**Calculated mean nearest-neighbour distance and band gap of crystals that contain germanium**

The following table gives the mean nearest-neighbour distance and band gap for 13 crystals that contain germanium. Every entry is the result of an rVV10 calculation performed with the unnamed code.

| crystal | mean nearest-neighbour distance (Å) | band gap (eV) |
|---|---|---|
| Si5GeC4 (R3m) | 1.9560 | 0.0 |
| Si4GeC3 (R3m) | 1.9703 | 0.0 |
| ZnGe3O4 (Pmm2) | 2.0023 | 1.0 |
| HfNb2Ge3O9 (P4mm) | 2.0433 | 0.0 |
| SiGe2C (P-6m2) | 2.1557 | 0.0 |
| SiGe (P3m1) | 2.4169 | 0.5 |
| Ge3Se2S4 (P-3m1) | 2.5053 | 0.0 |
| GePbSe2 (P-6m2) | 2.7324 | 0.0 |
| GePbSe2 (R3m) | 2.7449 | 0.3 |
| Sc2GeTe2Se2 (R3m) | 2.7754 | 0.0 |
| GeS (NiAs type) | 2.7827 | 0.0 |
| Ga2GeTe4 (R-3m) | 2.8538 | 0.0 |
| ScGa3GeTe7 (P3m1) | 2.8567 | 0.0 |

The largest mean nearest-neighbour distance in the table belongs to ScGa3GeTe7 and the smallest to Si5GeC4. Between mean nearest-neighbour distance and band gap the table shows no evident connection. With a mean nearest-neighbour distance of 1.9703 Å, Si4GeC3 is very close to ZnGe3O4 at 2.0023 Å. The band gap, on the other hand, is 0.0 eV for Si4GeC3 and 1.0 eV for ZnGe3O4.